## Properties of films that contain arsenic: ionisation energy and electron affinity

This table contains ionisation energy and electron affinity of 7 films that contain arsenic, computed at the PBE level with GPAW.

| crystal | crystal structure | film | ionisation energy (eV) | electron affinity (eV) |
|---|---|---|---|---|
| Rb6AsP(11-20) | P-6m2 | 6.1 Å | 1.984 | 1.94 |
| Ba3Zn2As4(010) | C2/m | 4.5 Å | 2.685 | 2.28 |
| Ba3Cd2As4(010) | C2/m | 9.3 Å | 3.119 | 3.05 |
| Nb2AsP(010) | Pc | 14.5 Å | 4.060 | 3.99 |
| GaIn2As3(100) | Imm2 | 4.3 Å | 5.143 | 3.64 |
| AlAs(11-20) | wurtzite | 6.1 Å | 5.444 | 4.44 |
| Cd2As2O7(110) | C2/m | 5.6 Å | 7.426 | 5.45 |

- Where the electron affinity is larger, the ionisation energy is usually higher too.
- Not all crystals follow this pattern. For Nb2AsP(010), the electron affinity is 3.99 eV and thus larger than the 3.64 eV of GaIn2As3(100), while the ionisation energy of Nb2AsP(010) (4.060 eV) is lower than that of GaIn2As3(100) (5.143 eV).
- The largest electron affinity in the table is found for Cd2As2O7(110) (5.45 eV), the smallest for Rb6AsP(11-20) (1.94 eV).